Calculated band gap, mean nearest-neighbour distance, effective electron mass and effective hole mass of sheets that contain tellurium

The table below lists the band gap, mean nearest-neighbour distance, effective electron mass and effective hole mass of 8 sheets that contain tellurium, all calculated with r2SCAN in VASP.

```json
[
  {"crystal": "Al2GaIn3Te2Se4", "band gap (eV)": 1.92, "mean nearest-neighbour distance (Å)": 2.532, "electron mass (mₑ)": 0.235, "hole mass (mₑ)": 0.311},
  {"crystal": "AlGa2In3Te2Se4", "band gap (eV)": 1.79, "mean nearest-neighbour distance (Å)": 2.547, "electron mass (mₑ)": 0.206, "hole mass (mₑ)": 0.284},
  {"crystal": "ScBi2SbTe6", "band gap (eV)": 1.10, "mean nearest-neighbour distance (Å)": 2.969, "electron mass (mₑ)": 0.250, "hole mass (mₑ)": 0.933},
  {"crystal": "VReTe4", "band gap (eV)": 0.68, "mean nearest-neighbour distance (Å)": 2.681, "electron mass (mₑ)": 0.803, "hole mass (mₑ)": 1.048},
  {"crystal": "BaBi2Te4", "band gap (eV)": 1.41, "mean nearest-neighbour distance (Å)": 3.205, "electron mass (mₑ)": 0.137, "hole mass (mₑ)": 0.592},
  {"crystal": "Hf4Te3SeS4", "band gap (eV)": 0.45, "mean nearest-neighbour distance (Å)": 2.635, "electron mass (mₑ)": 0.681, "hole mass (mₑ)": 0.170},
  {"crystal": "Pb4TeSeS2", "band gap (eV)": 1.60, "mean nearest-neighbour distance (Å)": 2.766, "electron mass (mₑ)": 0.218, "hole mass (mₑ)": 0.423},
  {"crystal": "Ga8Te3Se5", "band gap (eV)": 1.98, "mean nearest-neighbour distance (Å)": 2.484, "electron mass (mₑ)": 0.202, "hole mass (mₑ)": 2.242}
]
```

- The band gap and the effective electron mass broadly move in opposite directions: where the band gap is larger, the effective electron mass is usually smaller.
- Among the departures from this tendency is Al2GaIn3Te2Se4. Its band gap of 1.92 eV exceeds the 1.41 eV of BaBi2Te4, whereas its effective electron mass (0.235 mₑ) is larger than the 0.137 mₑ found for BaBi2Te4.
- For the 3 entries that contain gallium, the mean band gap comes to 1.90 eV. The other entries average 1.05 eV.